Results for crystals that contain gallium: formation energy and volume per atom

For 11 crystals that contain gallium, the formation energy and volume per atom were calculated with PBE in GPAW 26.7.0. The results are given below. The mean atomic mass is computed from the formula and is not an output of the calculations. Volumes calculated with PBE are usually slightly larger than measured ones, which makes the densities slightly too low.

| crystal | structure | formation energy (eV/atom) | volume per atom (Å³) | mean atomic mass (u) |
|---|---|---|---|---|
| AlGa4InN6 | Cm | -0.440 | 12.5 | 42.06 |
| GaCuSi | P-43m | 0.094 | 16.5 | 53.78 |
| Ga3P2N | P3m1 | -0.195 | 18.1 | 47.52 |
| GaBAs2 | Pmn2_1 | -0.043 | 18.4 | 57.59 |
| Ga4C | R-3m | 0.279 | 19.8 | 58.18 |
| BaCaAl2Ga6 | C222 | -0.354 | 22.1 | 64.97 |
| Na2Ga2SeS3 | Pm | -0.547 | 22.7 | 45.07 |
| Al2Ga2As3P | P-4m2 | -0.444 | 23.1 | 56.14 |
| GaCd2CuSe4 | I-42m | -0.540 | 26.0 | 84.25 |
| GaSb | Pa-3 | -0.069 | 27.4 | 95.74 |
| Ga4BiSb3 | Amm2 | -0.126 | 30.8 | 106.64 |

As a rule, the mean atomic mass rises as the volume per atom rises, although individual crystals deviate. Na2Ga2SeS3 is an exception to this: its volume per atom is larger than that of GaBAs2 (22.7 Å³ against 18.4 Å³), yet its mean atomic mass is lower (45.07 u against 57.59 u). Al2Ga2As3P and Ga4C also run against the tendency. The volume per atom of Al2Ga2As3P is larger, at 23.1 Å³ compared with 19.8 Å³, but its mean atomic mass, 56.14 u, is lower than that of Ga4C (58.18 u). At 30.8 Å³, the volume per atom of Ga4BiSb3 is the largest in the set. The volume per atom of AlGa4InN6, 12.5 Å³, is the smallest.